Set: 12 crystals of space group Pm. Quantities: longitudinal speed of sound, estimated Vickers hardness and volume per atom. Source: PET-OMAD-S calculations in UPET.

| crystal | longitudinal speed of sound (km/s) | estimated Vickers hardness (GPa) | volume per atom (Å³) |
|---|---|---|---|
| Al3Ga2B3N8 | 9.9 | 21.15 | 8.84 |
| SiGe4SnN8 | 6.6 | 10.58 | 12.55 |
| Si2Ge3SnN8 | 7.4 | 11.54 | 12.21 |
| AlGa4In3As8 | 4.4 | 4.63 | 24.72 |
| Si5Ge6Sn | 5.3 | 5.84 | 22.29 |
| Si7Ge | 7.3 | 7.25 | 20.31 |
| AlIn7N8 | 5.7 | 8.30 | 14.83 |
| GaAl3As4 | 5.3 | 5.34 | 22.86 |
| Al2Ga2P3N | 6.7 | 7.34 | 17.77 |
| Al2In2SbAsP2 | 4.7 | 4.34 | 25.49 |
| Si7GeC8 | 11.0 | 25.84 | 10.54 |
| In8As7P | 4.1 | 4.00 | 27.89 |

In most cases, where the estimated Vickers hardness is higher, the longitudinal speed of sound is higher. SiGe4SnN8 goes against this. Its estimated Vickers hardness is higher than that of Si7Ge (10.58 GPa against 7.25 GPa). Yet its longitudinal speed of sound is lower (6.6 km/s against 7.3 km/s).